Calculated distance to the site's neighbours and maximum gap near the Fermi level of phosphorus-doped crystals

I ran r2SCAN calculations in VASP for 11 phosphorus-doped crystals. The table gives the resulting distance to the site's neighbours and maximum gap near the Fermi level for each of them.

```
crystal      crystal structure                     defect  mean distance to neighbours (Å)  max. gap near the Fermi level (eV)
MgSe                       R3m  P-doped, cell of 24 atoms                             2.56                                2.63
Al2SiO5                   Pnma  P-doped, cell of 32 atoms                             2.09                                2.38
AlInO3                P6_3/mmc  P-doped, cell of 30 atoms                             2.24                                1.67
Si2PbC3                   P3m1  P-doped, cell of 36 atoms                             1.88                                0.26
Mg8SiGe3                 Pm-3m  P-doped, cell of 24 atoms                             2.77                                0.28
Zn2SeS                   P-4m2  P-doped, cell of 32 atoms                             2.30                                2.03
Zn3CdTe2Se2                 Pm  P-doped, cell of 32 atoms                             2.36                                1.22
Tl3AsSe3                   R3m  P-doped, cell of 28 atoms                             2.26                                0.59
InAs               zinc blende  P-doped, cell of 32 atoms                             2.58                                0.36
MgZn5Te3S3                P3m1  P-doped, cell of 36 atoms                             2.33                                1.57
Al5GaAs6                  Pmm2  P-doped, cell of 24 atoms                             2.39                                1.75
```

The maximum gap near the Fermi level and distance to the site's neighbours columns show no clear relation to each other. Averaged over the 3 crystals that contain aluminium, the maximum gap near the Fermi level is 1.93 eV, against 1.12 eV for the rest. The largest maximum gap near the Fermi level in the table belongs to P-doped MgSe (2.63 eV), the smallest to P-doped Si2PbC3 (0.26 eV).